The table below lists 7 films that contain titanium with their mean nearest-neighbour distance and surface energy. All values were calculated with SevenNet-l3i5 in SevenNet.

```
crystal        crystal structure    film  mean nearest-neighbour distance (Å)  surface energy (J/m²)
KLaTi2O6(100)              I-42m   5.5 Å                                1.990                    0.6
LaTiGe2(001)                Cmcm   4.1 Å                                2.699                    1.1
Ti2Co(001)                I4/mmm   9.5 Å                                2.556                    1.3
TiSi(100)                   Cmmm   7.3 Å                                2.641                    1.4
Ti2Si3Ge(001)               P2/c   4.3 Å                                2.625                    1.5
TiNbC2(110)               P4/mmm   6.6 Å                                2.161                    1.9
ZrTiSi2(010)              Pmn2_1  20.1 Å                                2.542                    2.2
```

The mean nearest-neighbour distance does not follow the surface energy in any clear way in this set.